**Calculated effective electron mass and minimum direct gap of crystals that contain oxygen**

The table below lists the calculated effective electron mass and minimum direct gap of 7 crystals that contain oxygen, obtained with PBE in Quantum ESPRESSO. The crystal structures used here had previously been relaxed with PBEsol. Mean atomic masses need no calculation of this kind, since they follow from the formula.

```
crystal                    electron mass (mₑ)  mean atomic mass (u)  minimum direct gap (eV)
MgAl2O4 (spinel)                        0.380                  20.3                    5.369
SnPbO3 (cubic perovskite)               0.247                  74.8                    2.500
LiBiO3 (R3c)                            0.493                  52.8                    0.907
Si3GeO8 (P-4)                           0.596                  23.7                    5.226
YNbO4 (Cmmm)                            0.860                  41.0                    2.527
BeSO4 (I-4)                             0.617                  17.5                    7.304
LaScO3 (P3m1)                           1.060                  46.4                    3.838
```

- If the rows are compared pairwise, the one with the higher mean atomic mass usually has the smaller minimum direct gap.
- Compare SnPbO3 with LiBiO3. With 74.8 u against 52.8 u, SnPbO3 has the higher mean atomic mass, and still its minimum direct gap is larger: 2.500 eV against 0.907 eV.
- At the top of the range stands BeSO4, with a minimum direct gap of 7.304 eV. At the bottom stands LiBiO3, with 0.907 eV.